# Computed volume per atom and density of crystals that contain arsenic

For 8 crystals that contain arsenic, the volume per atom and density were computed with PBEsol in VASP. The table shows them. The mean atomic masses are taken from the formulas and were not calculated.

| crystal | volume per atom (Å³) | mean atomic mass (u) | density (g/cm³) |
|---|---|---|---|
| Zn2AlAg2As (P4mm) | 16.941 | 74.7 | 7.33 |
| Ga2In2AsN3 (Cm) | 15.865 | 60.8 | 6.36 |
| Al4GaInAs6 (P3m1) | 23.711 | 61.8 | 4.33 |
| AlGa2In2As4P (Cm) | 24.223 | 72.7 | 4.98 |
| Li4Co4As3P (Amm2) | 13.482 | 43.3 | 5.33 |
| Zr5As3C2 (R-3m) | 16.749 | 70.5 | 6.99 |
| Ga4In4SbAs7 (Amm2) | 26.117 | 86.5 | 5.50 |
| Al3InAsP3 (R3m) | 22.235 | 45.5 | 3.39 |

Of the crystals in the table, Ga4In4SbAs7 has the largest volume per atom, 26.117 Å³, and Li4Co4As3P the smallest volume per atom, 13.482 Å³. On the whole, the mean atomic mass is higher where the volume per atom is larger. Compare Al4GaInAs6 with Zn2AlAg2As: volume per atom 23.711 Å³ against 16.941 Å³, mean atomic mass 61.8 u against 74.7 u. The volume per atom of Al4GaInAs6 is larger, and still its mean atomic mass is lower. The mean volume per atom is 22.430 Å³ for the 5 crystals that contain indium and 15.724 Å³ for the remainder.

Whether each of these crystals can actually be made is not something these calculations show. Some are known only on paper.